## Calculated electron affinity, mean nearest-neighbour distance and ionisation energy for films that contain selenium

The table below lists the electron affinity, mean nearest-neighbour distance and ionisation energy of 12 films that contain selenium, all calculated with PBEsol in GPAW.

\begin{tabular}{lrrrrr}
\hline
crystal & crystal structure & film & electron affinity (eV) & mean nearest-neighbour distance (Å) & ionisation energy (eV) \\
\hline
MgCdSeS(11-20) & R3m & 6.2 Å & 3.75 & 2.45 & 5.898 \\
Zn2SeS(11-20) & R3m & 5.8 Å & 3.73 & 2.30 & 5.821 \\
GaAgSe2(110) & I-42d & 6.3 Å & 4.44 & 2.42 & 5.762 \\
Zn5Se2S3(110) & – & 10 Å, Se at the surface & 3.59 & 2.30 & 5.680 \\
ZnSe(110) & – & 10 Å, Se at the surface & 3.87 & 2.40 & 5.658 \\
CdPbTeSe(11-20) & P3m1 & 6.9 Å & 3.46 & 2.70 & 5.006 \\
BaSeS3(001) & P2\_1/m & 6.8 Å & 3.73 & 2.39 & 4.955 \\
GeSnSeS(110) & Pmc2\_1 & 8.8 Å & 4.00 & 2.49 & 4.937 \\
GaInTl2Se4(110) & P2/m & 10.2 Å & 4.85 & 2.72 & 4.864 \\
Ge2TeSe(11-20) & R3m & 6.1 Å & 4.33 & 2.56 & 4.782 \\
Li2Se(111) & antifluorite & 13.7 Å & 1.44 & 2.56 & 4.538 \\
NaLiY2Se4(010) & C2/m & 6.1 Å & 3.28 & 2.73 & 4.439 \\
\hline
\end{tabular}

The ionisation energy runs from 4.439 eV for NaLiY2Se4(010) up to 5.898 eV for MgCdSeS(11-20). As a rule, though with exceptions, the ionisation energy is lower where the mean nearest-neighbour distance is larger. MgCdSeS(11-20) and Zn5Se2S3(110) go against this. MgCdSeS(11-20) has the larger mean nearest-neighbour distance of the two (2.45 Å against 2.30 Å), yet its ionisation energy is higher: 5.898 eV against 5.680 eV. Mean ionisation energy: 5.720 eV for the 3 crystals that contain zinc, 5.020 eV for all others.